## Table of surface energy and mean nearest-neighbour distance for films that contain osmium

The table lists 7 films that contain osmium with their surface energy and mean nearest-neighbour distance. All values were calculated with PET-OMat-S in UPET 0.3.1.

| crystal | crystal structure | film | surface energy (J/m²) | mean nearest-neighbour distance (Å) |
|---|---|---|---|---|
| RuOsB4(110) | Pmm2 | 12.2 Å | 1.76 | 1.90 |
| Ba2CaOsO6(110) | Fm-3m | 11.9 Å | 0.88 | 2.15 |
| ThOs2Si2(100) | I4/mmm | 4.2 Å | 2.14 | 2.52 |
| Al2RhOs(110) | Heusler | 4.2 Å | 2.24 | 2.56 |
| ZrOs2(10-10) | P6_3/mmc | 4.5 Å | 2.53 | 2.64 |
| ScOs2(10-10) | P6_3/mmc | 8.9 Å | 2.33 | 2.64 |
| HfOs2(10-10) | P6_3/mmc | 9.0 Å | 2.59 | 2.66 |

At the top of the range lies HfOs2(10-10), with a surface energy of 2.59 J/m². At the bottom lies Ba2CaOsO6(110), with 0.88 J/m². On the whole, the surface energy is higher where the mean nearest-neighbour distance is larger. This is a tendency, not a law. Ba2CaOsO6(110) is an exception. Its mean nearest-neighbour distance is larger than that of RuOsB4(110) (2.15 Å against 1.90 Å). Yet its surface energy, 0.88 J/m², is lower than that of RuOsB4(110), 1.76 J/m².